Calculations with PBE in GPAW 26.7.0 give the band gap, ionisation energy and electron affinity of the 12 films that contain aluminium collected in the table. The crystal structures had been relaxed beforehand with another method, PBEsol.

```
crystal	crystal structure	film	band gap (eV)	ionisation energy (eV)	electron affinity (eV)
AlAs(110)	zinc blende	18.1 Å	0.930	5.19	4.3
AlGaAsN(11-20)	P3m1	3.6 Å	2.267	5.32	3.1
AlSb(110)	zinc blende	4.4 Å	1.429	4.94	3.5
GaAlN2(11-20)	R3m	9.4 Å	2.117	5.70	3.6
Al4GaP5(100)	I-4	13.0 Å	0.839	5.54	4.7
AlGa2As2P(11-20)	P3m1	4.0 Å	1.784	5.46	3.7
AlInAsP(010)	Pm	10.2 Å	0.885	5.14	4.3
Al4GaSb5(100)	Imm2	8.7 Å	0.722	4.63	3.9
Al2SbP(11-20)	R3m	4.1 Å	1.875	5.36	3.5
Al2Ga4Sb3As3(010)	Cm	12.5 Å	0.660	4.59	3.9
ScAlO3(11-20)	R3m	11.2 Å	3.798	6.37	2.6
AlGa4InAs2P4(010)	Cm	17.8 Å	0.833	5.09	4.3
```

As a rule, though not always, the crystals whose band gap is larger are those whose electron affinity is smaller. Not every pair fits, however. For Al4GaP5(100) and Al2Ga4Sb3As3(010) the band gap is 0.839 eV and 0.660 eV, and the electron affinity is 4.7 eV and 3.9 eV, so the larger band gap here goes with the larger electron affinity. A similar departure is seen with AlAs(110) and Al4GaSb5(100). The band gap of AlAs(110) is larger than that of Al4GaSb5(100), 0.930 eV against 0.722 eV, but its electron affinity, 4.3 eV, is larger than that of Al4GaSb5(100), which is 3.9 eV. Among the crystals listed, 5 contain phosphorus. Their electron affinity averages 4.1 eV, compared with 3.6 eV for the others.